# Computed density of states near the Fermi level and Fermi velocity of crystals with the bcc structure

All values in the table come from AM05 calculations in Elk 10.4.9, and they cover the density of states near the Fermi level and Fermi velocity of 6 crystals with the bcc structure. For the geometries, I used structures relaxed with r2SCAN.

\begin{tabular}{lrr}
\hline
crystal & DOS within 0.2 eV of the Fermi level (states/eV per atom) & mean Fermi velocity (×10⁵ m/s) \\
\hline
Sr & 1.376 & 2.7 \\
Ba & 1.278 & 3.6 \\
Zr & 1.768 & 3.9 \\
Ta & 1.362 & 5.9 \\
W & 0.448 & 8.1 \\
Ag & 0.287 & 13.6 \\
\hline
\end{tabular}

Ag has the highest Fermi velocity in the table, at 13.6 ×10⁵ m/s, and Sr the lowest, at 2.7 ×10⁵ m/s. Crystals with a higher Fermi velocity mostly have a lower density of states near the Fermi level, though not in every case. Zr doesn't follow this. Its Fermi velocity is higher than that of Sr (3.9 ×10⁵ m/s against 2.7 ×10⁵ m/s), yet its density of states near the Fermi level, 1.768 states/eV per atom, is higher than the 1.376 states/eV per atom of Sr.